Below are 8 tellurium vacancies in crystals that contain selenium. Their defect formation energy and density of states near the Fermi level were computed at the rev-vdW-DF2 level with VASP.

\begin{tabular}{lrrrr}
\hline
crystal & crystal structure & defect & defect formation energy (eV) & DOS within 0.4 eV of the Fermi level (states/eV per atom) \\
\hline
CdSnTeSe & R3m & Te vacancy, cell of 27 atoms & 1.31 & 0.26 \\
NiTeSe & P3m1 & Te vacancy, cell of 26 atoms & 1.43 & 0.58 \\
TiMoTe2Se2 & P-6m2 & Te vacancy, cell of 23 atoms & 1.44 & 0.45 \\
CrTeSe & P3m1 & Te vacancy, cell of 26 atoms & 1.48 & 0.52 \\
Mo2Te3Se & P2\_1/m & Te vacancy (site 3 of 3), cell of 23 atoms & 2.11 & 0.40 \\
PtTeSe & P3m1 & Te vacancy, cell of 26 atoms & 2.29 & 0.43 \\
Hf2TeSeS2 & Pm & Te vacancy, cell of 23 atoms & 2.42 & 0.37 \\
Nb2W2Te3Se5 & P3m1 & Te vacancy (site 3 of 3), cell of 35 atoms & 2.79 & 0.46 \\
\hline
\end{tabular}

Now we compare the density of states near the Fermi level with the defect formation energy. In this table, no clear relation between them can be seen. Look at the column for the defect formation energy. Its largest entry, 2.79 eV, is that of the Te vacancy in Nb2W2Te3Se5. Its smallest entry, 1.31 eV, is that of the Te vacancy in CdSnTeSe.